Calculated effective electron mass and minimum direct gap of crystals that contain nitrogen

Calculated with PBEsol in SIESTA, the effective electron mass and minimum direct gap of 10 crystals that contain nitrogen are summarized in the following table. Structural relaxation had been carried out beforehand with PBE. The column of mean atomic masses follows from the composition alone and required no calculation.

```
crystal	structure	electron mass (mₑ)	minimum direct gap (eV)	mean atomic mass (u)
Ge5SnN8	R-3m	0.14	1.0	42.4
YGa5N6	P3m1	0.16	1.5	43.5
YGa4N5	R-3m	0.23	0.6	43.8
ScAlGa2N4	Pm	0.25	2.6	33.4
Al5InN6	R3	0.29	2.9	27.8
Si3Ge3N8	P-6	0.37	2.8	29.6
Al3In2As3N8	Pm	0.43	0.7	40.5
Si3N4	P6_3/m	0.49	4.2	20.0
Na3WN3	Cc	0.81	1.7	42.1
Zr3Si3N8	R3	0.93	2.3	33.6
```

- The minimum direct gap ranges from 0.6 eV for YGa4N5 to 4.2 eV for Si3N4.
- A larger minimum direct gap mostly goes together with a lower mean atomic mass.
- One departure from this trend involves YGa5N6 and Al3In2As3N8: although the minimum direct gap of YGa5N6 is larger (1.5 eV versus 0.7 eV), its mean atomic mass, 43.5 u, is higher than that of Al3In2As3N8, 40.5 u.
- For the 3 entries that contain silicon, the mean minimum direct gap is 3.1 eV, against 1.6 eV for the others.